**Poisson's ratio, transverse speed of sound and lattice parameter a of crystals with the cubic perovskite structure**

The following table collects calculated Poisson's ratio, transverse speed of sound and lattice parameter a for 9 crystals with the cubic perovskite structure. We obtain them with SCAN in VASP.

```
crystal	Poisson's ratio	transverse speed of sound (km/s)	a (Å)
MgTiO3	0.29	5.3	3.81
SrZrO3	0.26	4.3	4.14
PbTiO3	0.27	3.7	3.93
ZrSnO3	0.30	3.6	4.14
PbZrO3	0.29	3.3	4.15
CsCuCl3	0.27	2.4	4.92
CsCaCl3	0.26	2.4	5.39
CsPbCl3	0.32	1.6	5.63
CsHgCl3	0.34	1.6	5.31
```

The lattice parameter a ranges from 3.81 Å for MgTiO3 to 5.63 Å for CsPbCl3. As a rule, the transverse speed of sound is lower where the lattice parameter a is larger. SrZrO3 runs against this tendency: its lattice parameter a is larger than that of PbTiO3 (4.14 Å against 3.93 Å), yet its transverse speed of sound is higher (4.3 km/s against 3.7 km/s). Splitting the table, we find a mean lattice parameter a of 5.31 Å for the 4 crystals that contain chlorine and of 4.03 Å for all others.